Here are 7 crystals of space group Imma. We calculated their maximum zone-centre phonon frequency without LO shift, density and mean nearest-neighbour distance with PBEsol, using CP2K 2026.2. Everything is calculated except the mean atomic mass. That one you read off the formula.

```
crystal,mean atomic mass (u),"max. phonon at Γ, no LO shift (cm⁻¹)",density (g/cm³),mean nearest-neighbour distance (Å)
BaPbO3,78.5,570,7.9,2.31
TiSnS4,49.1,355,3.8,2.47
HfSnS4,70.9,329,5.1,2.55
ZrSnSe4,87.6,245,5.5,2.71
HfSnTe4,134.6,164,6.9,2.91
MoSnSe4,88.4,248,5.7,2.58
GeSnSe4,84.5,238,5.6,2.63
```

Put the maximum zone-centre phonon frequency without LO shift next to the mean nearest-neighbour distance. Mostly, when one goes up, the other goes down. But look at ZrSnSe4 and GeSnSe4. ZrSnSe4 has the higher maximum zone-centre phonon frequency without LO shift, 245 cm⁻¹ against 238 cm⁻¹. Yet its mean nearest-neighbour distance is larger: 2.71 Å against 2.63 Å. Which crystal has the largest mean nearest-neighbour distance? That's HfSnTe4, at 2.91 Å. The smallest belongs to BaPbO3, at 2.31 Å.